Elastic constant C33, Debye temperature, maximum zone-centre phonon frequency without LO shift and elastic constant C44 of crystals that contain bismuth

This entry collects elastic constant C33, Debye temperature, maximum zone-centre phonon frequency without LO shift and elastic constant C44 of 10 crystals that contain bismuth. We calculated everything with PET-OMat-S, using UPET 0.3.1.

| crystal | structure | C33 (GPa) | elastic Debye temperature (K) | max. phonon at Γ, no LO shift (cm⁻¹) | C44 (GPa) |
|---|---|---|---|---|---|
| Si2BiSbO8 | I-4m2 | 332 | 466.72 | 960.70 | 60.9 |
| CsMo2BiO8 | P-3m1 | 21 | 189.71 | 881.09 | 9.9 |
| K3TaBi2O9 | P4/mmm | 241 | 471.70 | 672.13 | 60.4 |
| LuFeBi2O6 | R3 | 129 | 303.29 | 621.43 | 41.6 |
| NaFeBi2O6 | R3 | 123 | 353.78 | 549.85 | 49.1 |
| AlGaBiSb | P3m1 | 85 | 213.80 | 293.21 | 20.3 |
| AlIn3BiAs3 | R3m | 83 | 195.24 | 270.48 | 15.8 |
| CoBi | NiAs type | 144 | 243.45 | 197.45 | 65.8 |
| Na5Sr2Bi3 | I4/mmm | 25 | 152.85 | 152.89 | 11.2 |
| Lu2BiSb | R-3m | 81 | 187.81 | 125.73 | 42.9 |

Debye temperature and elastic constant C33 tend to go up together here: where the Debye temperature is higher, the elastic constant C33 is mostly higher as well. Compare NaFeBi2O6 with CoBi: Debye temperature is 353.78 K and 243.45 K, elastic constant C33 is 123 GPa and 144 GPa. So NaFeBi2O6 has the higher Debye temperature but the lower elastic constant C33. Of all crystals in the table, K3TaBi2O9 has the highest Debye temperature (471.70 K) and Na5Sr2Bi3 the lowest Debye temperature (152.85 K). On average, the Debye temperature is 357.04 K for the 5 crystals that contain oxygen and 198.63 K for the others.